### A table of minimum direct gap and lattice parameter a for crystals of space group P-4m2

I ran AM05 calculations in Quantum ESPRESSO for 9 crystals of space group P-4m2, and the table below gives the minimum direct gap and lattice parameter a that came out of them.

```
crystal	minimum direct gap (eV)	a (Å)
Cd2SeS	0.72	4.22
HfTiO4	2.54	3.47
ZrHfO4	4.35	3.58
YNbO4	2.11	3.56
ScNbO4	2.18	3.49
NbAlO4	2.23	3.38
GaAlSb2	0.50	4.35
LaNbO4	2.09	3.61
MgCdTe2	1.46	4.60
```

The minimum direct gap tends to move opposite to the lattice parameter a, in the sense that crystals whose lattice parameter a is larger mostly have a smaller minimum direct gap. ZrHfO4 and ScNbO4 go against the trend. With a lattice parameter a of 3.58 Å, ZrHfO4 lies above ScNbO4 at 3.49 Å, while its minimum direct gap is larger, at 4.35 eV against 2.18 eV. If you separate out the 6 crystals that contain oxygen, their mean lattice parameter a is 3.52 Å, against 4.39 Å for the remaining ones. Of all the crystals in the table, MgCdTe2 has the largest lattice parameter a, at 4.60 Å, while NbAlO4 has the smallest, at 3.38 Å. For ZrHfO4 and YNbO4 the lattice parameter a is nearly the same, 3.58 Å against 3.56 Å, whereas the minimum direct gap differs markedly, 4.35 eV against 2.11 eV.